Calculated volume per atom and band gap for crystals that contain tungsten

For 8 crystals that contain tungsten, the volume per atom and band gap were calculated with PBE+D3(BJ), using the unnamed code. The results are given in the following table. Mean atomic masses follow from the formulas alone and are not part of the computed results.

| crystal | structure | mean atomic mass (u) | volume per atom (Å³) | band gap (eV) |
|---|---|---|---|---|
| WBrCl3O | P1 | 64.3 | 24.48 | 1.6 |
| WSO | R3m | 77.3 | 14.16 | 1.3 |
| WSi2 | I4/mmm | 80.0 | 13.25 | 0.0 |
| WSi2 | P6_222 | 80.0 | 13.20 | 0.1 |
| WS2 | R3m | 82.7 | 17.39 | 0.9 |
| WSe2 | 2H-MoS2 type | 113.9 | 19.84 | 0.9 |
| WSe2 | P1 | 113.9 | 21.74 | 1.4 |
| WSe2 | R3m | 113.9 | 19.86 | 1.1 |

As a tendency, the crystals whose volume per atom is larger also show a larger band gap. WSe2 (2H-MoS2 type) and WSO do not follow the tendency. The volume per atom is 19.84 Å³ for WSe2 (2H-MoS2 type) and 14.16 Å³ for WSO, so larger for WSe2 (2H-MoS2 type), while the band gap of WSe2 (2H-MoS2 type) (0.9 eV) is smaller than that of WSO (1.3 eV).

Band gaps calculated with PBE+D3(BJ) are usually smaller than measured ones.